# Calculated bulk modulus and volume per atom of crystals of four elements

Calculations with PBEsol in the unnamed code gave the bulk modulus and volume per atom of 12 crystals of four elements. The table shows the results. These calculations do not show whether all of these crystals can be made. Some exist only on paper.

| crystal | bulk modulus (GPa) | volume per atom (Å³) |
|---|---|---|
| Al4Co2RhRu (I4/mmm) | 204 | 12.24 |
| Ga8As4P3N (R3m) | 80 | 20.09 |
| AlNiCuIr (Pmmm) | 220 | 12.24 |
| HfTiPb2N4 (Pmc2_1) | 82 | 16.66 |
| AlInCO (P3m1) | 116 | 14.14 |
| ZrNb2CN2 (P3m1) | 301 | 11.14 |
| Al2GaB5N8 (Pm) | 276 | 7.67 |
| TiAlCoCu (P4mm) | 161 | 12.65 |
| YIn2Cu3O6 (C2/m) | 130 | 14.14 |
| Ba2ZrNbO6 (P4/mmm) | 174 | 14.06 |
| ZnInAsSe (R3m) | 58 | 25.45 |
| MnAlFeNi (F-43m) | 204 | 11.33 |

The volume per atom is largest for ZnInAsSe, at 25.45 Å³. It is smallest for Al2GaB5N8, at 7.67 Å³. The volume per atom tends to fall as the bulk modulus rises. When the bulk modulus is higher, the volume per atom is mostly smaller. AlNiCuIr and MnAlFeNi break the pattern. The bulk modulus is 220 GPa for AlNiCuIr and 204 GPa for MnAlFeNi. The volume per atom is 12.24 Å³ for AlNiCuIr and 11.33 Å³ for MnAlFeNi, so that of AlNiCuIr is larger. Among these crystals, 6 contain aluminium. Their mean volume per atom is 11.71 Å³. For the rest it is 16.92 Å³.